## Calculated volume per atom, formation energy, band gap and density for crystals that contain gallium

We calculated volume per atom, formation energy, band gap and density for 12 crystals that contain gallium. All values come from TM calculations carried out in VASP 6.6.1.

| crystal | volume per atom (Å³) | formation energy (eV/atom) | band gap (eV) | density (g/cm³) |
|---|---|---|---|---|
| LiGaC (half-Heusler) | 9.989 | 0.0714 | 0.86 | 4.914 |
| BaTiGaIr (F-43m) | 18.972 | 0.1320 | 0.00 | 9.784 |
| MgTiGaIr (F-43m) | 14.796 | -0.5816 | 1.13 | 9.374 |
| Al2GaBi2P (Imm2) | 27.228 | 0.0326 | 0.00 | 5.820 |
| Ga2O3 (R-3c) | 9.838 | -1.9734 | 2.72 | 6.327 |
| Ga7Pd3 (Im-3m) | 16.589 | -0.4239 | 0.00 | 8.081 |
| Al3GaO6 (R3) | 8.843 | -2.8537 | 4.93 | 4.632 |
| Sr3Ga2O6 (I4/mmm) | 13.732 | -2.5341 | 1.22 | 5.478 |
| Ga2AsP (R3m) | 21.200 | -0.3309 | 1.32 | 4.804 |
| GaSiCN (P3m1) | 10.741 | -0.4819 | 2.98 | 4.786 |
| GaAgTe2 (I-42d) | 29.971 | -0.1756 | 0.65 | 5.995 |
| Zn2GaCuS4 (I-42m) | 18.923 | -0.6669 | 1.48 | 4.303 |

On the whole, band gap and density move in opposite directions here: where the band gap is larger, the density is mostly lower. A departure from this pattern is seen for MgTiGaIr and Al2GaBi2P. Their band gaps are 1.13 eV and 0.00 eV, so MgTiGaIr has the larger band gap, but the densities are 9.374 g/cm³ and 5.820 g/cm³, so the density of MgTiGaIr is higher. The density ranges from 4.303 g/cm³ for Zn2GaCuS4 to 9.784 g/cm³ for BaTiGaIr.